Below are 13 crystals of space group P-3m1 that contain palladium with their lattice parameter a and c-axis product of resistivity and mean free path. The values were calculated with PBEsol, using the unnamed code.

| crystal | a (Å) | c-axis product of resistivity and mean free path (×10⁻¹⁶ Ω m²) |
|---|---|---|
| AgAuPd2Sn2 | 4.647 | 21.097 |
| In3Pd2 | 4.527 | 19.018 |
| PdPtSn2 | 4.101 | 18.258 |
| NiPdSn2 | 3.995 | 17.799 |
| CuAuPd2Sn2 | 4.591 | 17.331 |
| PdPtTe4 | 4.041 | 14.705 |
| InAuPd2 | 2.994 | 14.169 |
| Ag3Pd2 | 4.377 | 14.080 |
| AuPdSn2 | 4.164 | 12.724 |
| CuPdSn2 | 4.078 | 12.642 |
| InAuPd2Sn2 | 4.584 | 10.765 |
| In2Au2Pd | 4.523 | 9.842 |
| Pd3Si2 | 4.080 | 8.508 |

Across these crystals, the lattice parameter a says little about the c-axis product of resistivity and mean free path.